Calculations with LDA, run in VASP, supply the density and volume per atom of the 9 crystals of space group P4/nmm in the table. The mean atomic mass in the table follows from the formula and not from the calculations.

| crystal | density (g/cm³) | volume per atom (Å³) | mean atomic mass (u) |
|---|---|---|---|
| GaReSi | 11.79 | 13.33 | 94.67 |
| LaN | 7.58 | 16.76 | 76.46 |
| TiCd | 7.57 | 17.59 | 80.14 |
| Ta2Se | 13.47 | 18.11 | 146.96 |
| SrCuS2 | 4.55 | 19.63 | 53.82 |
| ZrCd | 8.26 | 20.46 | 101.82 |
| SrHI | 5.08 | 23.49 | 71.84 |
| CuI | 6.49 | 24.36 | 95.22 |
| SrAl2 | 3.17 | 24.74 | 47.19 |

A higher mean atomic mass usually goes with a higher density, although the trend is not strict. One exception involves CuI and LaN. Although CuI has the higher mean atomic mass, with 95.22 u against 76.46 u, its density of 6.49 g/cm³ is lower than that of LaN, 7.58 g/cm³. Although its atoms are heavier, CuI is less dense than LaN. The reason is the volume per atom, which is 24.36 Å³ for CuI and 16.76 Å³ for LaN. Of the crystals in the table, 3 contain strontium. Their mean density is 4.27 g/cm³, against 9.19 g/cm³ for the remainder.